Computed values of minimum direct gap, maximum zone-centre phonon frequency without LO shift, electronic permittivity and lattice parameter a for crystals of space group P3m1 that contain selenium

The table below lists the minimum direct gap, maximum zone-centre phonon frequency without LO shift, electronic permittivity and lattice parameter a of 7 crystals of space group P3m1 that contain selenium, as I calculated them with LDA in VASP.

\begin{tabular}{lrrrr}
\hline
crystal & minimum direct gap (eV) & max. phonon at Γ, no LO shift (cm⁻¹) & electronic relative permittivity & a (Å) \\
\hline
Mg4Te3Se & 1.92 & 308.59 & 5.477 & 4.433 \\
MgPbSe2 & 1.35 & 280.21 & 7.194 & 4.215 \\
MgZnSe2 & 1.58 & 300.80 & 6.027 & 4.041 \\
Mg3ZnSe4 & 1.87 & 332.07 & 5.375 & 4.098 \\
CaZnSeS & 1.76 & 355.50 & 5.408 & 4.057 \\
Mg3Te2Se & 1.80 & 308.54 & 5.421 & 4.390 \\
MgZn2Se3 & 1.47 & 318.05 & 6.504 & 4.006 \\
\hline
\end{tabular}

The minimum direct gap of Mg4Te3Se, 1.92 eV, is the largest in the table, and that of MgPbSe2, 1.35 eV, is the smallest. As a rule, the electronic permittivity falls as the minimum direct gap rises in this table, though not in every case. One deviation concerns Mg4Te3Se and CaZnSeS: with 1.92 eV against 1.76 eV, Mg4Te3Se has the larger minimum direct gap, yet its electronic permittivity, 5.477, is higher than the 5.408 of CaZnSeS.